### Results for crystals of three elements: density and net spin moment per atom

We calculated density and net spin moment per atom for 10 crystals of three elements with PBE in VASP 6.6.1, and the results are collected in the table below.

| crystal | structure | density (g/cm³) | net moment per atom (μB) |
|---|---|---|---|
| NiCu5O8 | R-3m | 5.8 | 0.27 |
| AlMo4Se8 | R3m | 6.4 | 0.08 |
| LaNi4Pt | Cmmm | 10.3 | 0.21 |
| Fe3RuSn4 | R3 | 9.2 | 0.63 |
| Fe2Ni3Pt3 | C2/m | 13.8 | 1.06 |
| CsMn2B2 | I4/mmm | 4.5 | 0.76 |
| BaMnPb2 | I4/mmm | 7.5 | 0.94 |
| TiCoCu2 | Pmmm | 7.8 | 0.10 |
| MnZnTe2 | P312 | 6.5 | 1.11 |
| Ni3CuAg2 | P3m1 | 9.3 | 0.27 |

Of all the crystals listed, Fe2Ni3Pt3 has the highest density (13.8 g/cm³) and CsMn2B2 the lowest (4.5 g/cm³). We could not find any clear link between density and net spin moment per atom in these results. If we split the table, the 4 crystals that contain nickel come to 9.8 g/cm³ on average for density, and the remaining ones to 7.0 g/cm³.